# Values of volume per atom, shear modulus and transverse speed of sound in crystals that contain aluminium

The volume per atom, shear modulus and transverse speed of sound in this table rest on calculations with MACE-MPA-0 in MACE 0.3.16 and cover 16 crystals that contain aluminium. The mean atomic mass does not come from the calculations. It follows from the formula.

| crystal | structure | volume per atom (Å³) | shear modulus (GPa) | transverse speed of sound (km/s) | mean atomic mass (u) |
|---|---|---|---|---|---|
| YAl5N6 | C2/m | 9.58 | 138.51 | 5.58 | 25.65 |
| ScAlGa2O6 | R-3 | 10.53 | 90.87 | 4.33 | 30.74 |
| Ta3NbAl4O16 | Immm | 10.64 | 108.73 | 4.09 | 41.65 |
| MgAlInO4 | Imma | 11.49 | 76.07 | 4.00 | 32.87 |
| TaAlC2 | P4/mmm | 10.75 | 117.97 | 3.63 | 57.99 |
| Sc2Al4FeGe2 | I4/mmm | 17.16 | 55.96 | 3.61 | 44.33 |
| ScAlCu2O4 | C2/m | 11.68 | 59.15 | 3.56 | 32.88 |
| Cr2AlCo | F-43m | 11.90 | 82.61 | 3.53 | 47.48 |
| AlGaFe2Co4 | P4/nmm | 11.75 | 97.32 | 3.52 | 55.52 |
| Al7Ni | C2/m | 15.30 | 27.07 | 2.84 | 30.95 |
| Al8Cu3Ag | C222 | 15.68 | 30.72 | 2.60 | 42.86 |
| LaLu2AlO6 | Pmn2_1 | 13.33 | 50.06 | 2.56 | 61.18 |
| Al2NiS4 | C2/m | 16.72 | 17.55 | 2.27 | 34.41 |
| AlNi3Bi | P-6m2 | 15.66 | 38.28 | 2.09 | 82.41 |
| AlIn6As7 | Cm | 28.69 | 22.01 | 2.07 | 88.60 |
| Al4Ni3Cu3Ag2 | P3m1 | 13.40 | 28.09 | 1.99 | 57.53 |

As a rule, the shear modulus is higher where the transverse speed of sound is higher, with some exceptions. Compared with TaAlC2, ScAlGa2O6 has a higher transverse speed of sound (4.33 km/s against 3.63 km/s) and still a shear modulus that is lower (90.87 GPa against 117.97 GPa).

The calculations leave open whether all of these crystals can be made, and some of them exist only on paper.